We calculated the distance to the site's neighbours, change in volume per atom and maximum gap near the Fermi level of 8 point defects in crystals that contain chlorine. The method was PBEsol. The program was SIESTA. The results are collected in the table below.

```
crystal    crystal structure                                                             defect  mean distance to neighbours (Å)  change in volume (%)  max. gap near the Fermi level (eV)
Rb2MnCl6               Fm-3m                                          O-doped, cell of 36 atoms                           1.6172                -0.755                               0.651
Li5NCl2                 R-3m                                          O-doped, cell of 32 atoms                           2.1126                 0.360                               2.135
YBi2ClO4              P4/mmm                                                           12.5% Cd                           2.2381                -0.611                               1.488
Mg2AsCl                 P3m1                   25% Se, −1.2% biaxial strain in the (0001) plane                           2.5236                 2.021                               1.109
AgCl                    R-3m  Cd-doped, −3% biaxial strain in the (111) plane, cell of 32 atoms                           2.7027                 1.141                               0.722
Cs2YAgCl6              Fm-3m                                         Cu-doped, cell of 40 atoms                           2.8716                -0.494                               3.418
SrCl2               fluorite                                         Ca-doped, cell of 48 atoms                           2.9015                -0.739                               5.488
Na4BrCl3               Pm-3m                                         Te-doped, cell of 32 atoms                           3.0616                 3.329                               3.193
```

The distance to the site's neighbours is largest for Te-doped Na4BrCl3. Its value is 3.0616 Å. The distance to the site's neighbours is smallest for O-doped Rb2MnCl6. Its value is 1.6172 Å. A pattern appears when we sort by maximum gap near the Fermi level. As the maximum gap near the Fermi level becomes larger, the distance to the site's neighbours mostly becomes larger. Some crystals may break the pattern. The trend has exceptions, and O-doped Li5NCl2 and Cd-doped AgCl are one example. O-doped Li5NCl2 has a larger maximum gap near the Fermi level than Cd-doped AgCl (2.135 eV versus 0.722 eV). Still, the distance to the site's neighbours of O-doped Li5NCl2 is smaller (2.1126 Å versus 2.7027 Å).